# Crystals that contain scandium: calculated maximum zone-centre phonon frequency without LO shift, elastic constant C11 and Poisson's ratio

For 11 crystals that contain scandium, the maximum zone-centre phonon frequency without LO shift, elastic constant C11 and Poisson's ratio were computed with SevenNet-l3i5+D3(BJ). The program used was SevenNet 0.13.0. The table summarises the results.

| crystal | structure | max. phonon at Γ, no LO shift (cm⁻¹) | C11 (GPa) | Poisson's ratio |
|---|---|---|---|---|
| LaScFeBiO6 | R3 | 603.5 | 195.00 | 0.176 |
| ScBiO4 | I-4 | 765.1 | 19.94 | 0.246 |
| ScAlO3 | R3c | 702.9 | 372.31 | 0.282 |
| ScAlO3 | R32 | 684.9 | 366.34 | 0.290 |
| ScAl2InO6 | P-3m1 | 756.6 | 299.89 | 0.295 |
| LaScAl2O6 | P-3m1 | 795.8 | 202.82 | 0.326 |
| ScGaIn2O6 | R3 | 614.8 | 288.43 | 0.327 |
| ScIn3O6 | R3 | 600.1 | 269.24 | 0.330 |
| LuScO3 | R3m | 602.5 | 261.60 | 0.333 |
| ScAlGa2S6 | R3 | 375.0 | 146.37 | 0.363 |
| ScInCdO4 | R3m | 577.1 | 198.32 | 0.382 |

Broadly speaking, the maximum zone-centre phonon frequency without LO shift decreases as the Poisson's ratio increases in this set, so that a higher Poisson's ratio generally means a lower maximum zone-centre phonon frequency without LO shift. The trend does not hold for LaScAl2O6 and LaScFeBiO6. Although the Poisson's ratio of LaScAl2O6 is higher (0.326 compared with 0.176), its maximum zone-centre phonon frequency without LO shift of 795.8 cm⁻¹ is higher than the 603.5 cm⁻¹ of LaScFeBiO6.